# Calculated maximum atomic spin moment and band gap on the k-point mesh of crystals that contain oxygen

For 9 crystals that contain oxygen, the maximum atomic spin moment and band gap on the k-point mesh given below were obtained from r2SCAN calculations performed with VASP. These calculations were performed on structures relaxed earlier with PBE+U. Zero stands for any gap under 0.1 eV. The values of the mean atomic mass derive from the formula of each crystal, not from the calculations.

| crystal | max. spin moment of an atom (μB) | gap on the k-point mesh (eV) | mean atomic mass (u) |
|---|---|---|---|
| SrMnC2O6 (R-3m) | 4.6 | 3.3 | 26.3 |
| K2Fe2O3 (I2_13) | 3.5 | 1.8 | 34.0 |
| Cs2MnCo2O4 (Cc) | 4.4 | 1.3 | 55.8 |
| V2CrO3F6 (Cc) | 2.8 | 1.1 | 26.3 |
| Mn3Ge2O8 (P2_1/c) | 4.5 | 0.7 | 33.7 |
| Na4VBiO6 (C2/c) | 1.6 | 0.2 | 37.3 |
| CdNi11O16 (P-4m2) | 1.8 | 0.0 | 36.2 |
| V3PbO7 (P2_1/m) | 1.2 | 0.0 | 42.9 |
| LiNiRhO4 (Imma) | 1.0 | 0.0 | 33.2 |

For most of the crystals, a larger band gap on the k-point mesh goes together with a larger maximum atomic spin moment. One departure from the trend involves K2Fe2O3 and Mn3Ge2O8: K2Fe2O3 has the larger band gap on the k-point mesh of the two (1.8 eV versus 0.7 eV) but the smaller maximum atomic spin moment (3.5 μB versus 4.5 μB).